# Computed Poisson's ratio, bulk modulus and Young's modulus for crystals that contain iodine

For 6 crystals that contain iodine, the table gives the Poisson's ratio, bulk modulus and Young's modulus as calculated with PET-OMat-S+D3(BJ) in UPET. The mean atomic mass comes from the formula, not from the calculations.

| crystal | mean atomic mass (u) | Poisson's ratio | bulk modulus (GPa) | Young's modulus (GPa) |
|---|---|---|---|---|
| Mg2PI (R-3m) | 51.6 | 0.244 | 48.11 | 73.8 |
| Sb4S4I3Br (Pm) | 89.7 | 0.263 | 21.79 | 31.0 |
| Cs4ZrHfIBr11 (Cm) | 100.4 | 0.288 | 11.14 | 14.2 |
| KBaI3 (R-3) | 111.4 | 0.404 | 11.31 | 6.5 |
| LaAsI6 (R3) | 121.9 | 0.274 | 11.19 | 15.2 |
| ZnPbI4 (P3m1) | 130.0 | 0.354 | 15.85 | 13.9 |

Of the crystals listed, KBaI3 has the highest Poisson's ratio, at 0.404, and Mg2PI the lowest Poisson's ratio, at 0.244. Sorting the crystals by Young's modulus gives the order by Poisson's ratio turned around.